The distance to the site's neighbours and change in volume per atom of boron-doped crystals

Calculations with MACE-MPA-0 in MACE 0.3.16 gave the distance to the site's neighbours and change in volume per atom of 9 boron-doped crystals. These values are collected in the table.

| crystal | crystal structure | defect | mean distance to neighbours (Å) | change in volume (%) |
|---|---|---|---|---|
| Si5Ge3 | Cm | B-doped, cell of 32 atoms | 2.14 | −2.82 |
| GaP | wurtzite | B-doped, cell of 36 atoms | 2.10 | −2.74 |
| Al2GaN3 | R3 | B-doped, cell of 48 atoms | 1.67 | −2.60 |
| Si5Ge7Sn2 | Imm2 | B-doped, cell of 28 atoms | 2.18 | −2.55 |
| Si2GeO6 | C2 | B-doped, cell of 36 atoms | 1.49 | −1.93 |
| TaC | I4/mmm | B-doped, −2% biaxial strain in the (001) plane, cell of 32 atoms | 2.23 | 0.19 |
| ZrHfC2 | P4/mmm | B-doped, cell of 32 atoms | 2.38 | 0.89 |
| TiN | rock salt | B-doped, cell of 32 atoms | 2.15 | 1.22 |
| HfSi5C6 | Pm | B-doped, cell of 24 atoms | 2.00 | 1.43 |

Knowing the change in volume per atom of a crystal in this table says little about its distance to the site's neighbours. Compare B-doped Al2GaN3 and B-doped Si5Ge7Sn2. Their change in volume per atom is close, at −2.60 % and −2.55 %. Their distance to the site's neighbours is far apart, at 1.67 Å and 2.18 Å. For B-doped ZrHfC2, the distance to the site's neighbours is 2.38 Å. No other crystal here reaches that. At the other end stands B-doped Si2GeO6, with 1.49 Å. Averaged over the 3 crystals that contain carbon, the distance to the site's neighbours is 2.20 Å. Averaged over the others, it is 1.96 Å.